**Crystals that contain oxygen: band gaps**

The table below gives the band gaps of 15 crystals that contain oxygen, which I calculated with HSE06 in the unnamed plane-wave code. Structural relaxation was done separately, with PBEsol, before these runs. I did not calculate the mean atomic mass. It follows from the chemical formula.

| crystal | band gap (eV) | mean atomic mass (u) |
|---|---|---|
| NbWO5 (Pmc2_1) | 0.00 | 51.0 |
| HfTi2NbO8 (Cmm2) | 0.00 | 41.3 |
| Ba2TiRuO6 (Fm-3m) | 0.00 | 52.0 |
| Sr3ZrOsO7 (I4mm) | 0.00 | 54.7 |
| BaPbO2 (R-3m) | 0.00 | 94.1 |
| MoO2 (rutile) | 0.00 | 42.6 |
| W3MoO12 (Pmm2) | 1.46 | 52.5 |
| Hf2TiO6 (Immm) | 3.28 | 55.6 |
| TiSnPb2O6 (P4mm) | 3.48 | 67.7 |
| Ce3ZrO8 (C2/m) | 3.66 | 53.3 |
| SnSiO4 (I4_1/amd) | 4.11 | 35.1 |
| BaZrO3 (cubic perovskite) | 4.74 | 55.3 |
| YNbO4 (C2/c) | 5.14 | 41.0 |
| Y2O3 (C2/m) | 5.65 | 45.2 |
| Y2O3 (R-3c) | 6.08 | 45.2 |

With mean atomic mass values of 41.3 u and 41.0 u, HfTi2NbO8 and YNbO4 are almost equal in this respect, yet their band gap differs clearly: 0.00 eV against 5.14 eV. The mean atomic mass and the band gap do not follow each other in any clear way here. I find a mean band gap of 5.62 eV for the 3 crystals that contain yttrium and of 1.73 eV for the remainder.